### Films that contain potassium compared by band gap and surface energy

Below are 9 films that contain potassium with their band gap and surface energy, all calculated with PBEsol using the unnamed plane-wave code.

```
crystal        crystal structure    film  band gap (eV)  surface energy (J/m²)
K2RhF6(10-10)              P-3m1   9.9 Å            0.0                   0.20
KAg2AsO4(100)              I-42m  14.7 Å            0.4                   0.28
KHg2(100)                   Imma  10.2 Å            0.0                   0.32
K2PtC2(11-20)              P-3m1   5.1 Å            0.8                   0.31
KAgSiO3(001)                C2/c   5.0 Å            2.5                   0.10
KAuS(100)                   Cmcm  12.5 Å            1.9                   0.20
KAgSb2S4(100)                 C2  10.2 Å            1.4                   0.15
KNaSe(110)          half-Heusler  12.9 Å            1.8                   0.24
K2TiF6(10-10)              P-3m1   9.9 Å            5.0                   0.19
```

As a tendency, the band gap is smaller where the surface energy is higher. An exception: K2PtC2(11-20) has a higher surface energy than K2RhF6(10-10) (0.31 J/m² against 0.20 J/m²), and still its band gap of 0.8 eV is larger than that of K2RhF6(10-10), 0.0 eV.